Density, lattice parameter a and formation energy for a set of crystals of space group P-62m that contain carbon

Below are the calculated density, lattice parameter a and formation energy of 8 crystals of space group P-62m that contain carbon. All values were obtained with PET-OMat-S in UPET.

<table>
<tr><th>crystal</th><th>density (g/cm³)</th><th>a (Å)</th><th>formation energy (eV/atom)</th></tr>
<tr><td>Ta3NbW2C6</td><td>13.231</td><td>5.1997</td><td>-0.22</td></tr>
<tr><td>TaC</td><td>13.074</td><td>5.3387</td><td>-0.20</td></tr>
<tr><td>Ta3Nb2WC6</td><td>11.888</td><td>5.2490</td><td>-0.20</td></tr>
<tr><td>TaNbWC3</td><td>11.472</td><td>5.2959</td><td>-0.05</td></tr>
<tr><td>ZrRuC</td><td>8.826</td><td>6.3730</td><td>-0.31</td></tr>
<tr><td>Ni6Si2C</td><td>7.641</td><td>6.1552</td><td>-0.28</td></tr>
<tr><td>Cs3NbAl2C3</td><td>4.720</td><td>6.1672</td><td>0.52</td></tr>
<tr><td>Ti12Si4BC</td><td>4.519</td><td>6.7631</td><td>-0.63</td></tr>
</table>

Where the lattice parameter a is larger, the density is usually lower. TaC and Ta3Nb2WC6 run against this tendency: TaC has the larger lattice parameter a (5.3387 Å against 5.2490 Å), yet its density is higher (13.074 g/cm³ against 11.888 g/cm³). The 4 crystals that contain tantalum have a mean lattice parameter a of 5.2708 Å, the others one of 6.3646 Å. It is not clear from such calculations that all of these crystals can be made, and some of them are purely hypothetical.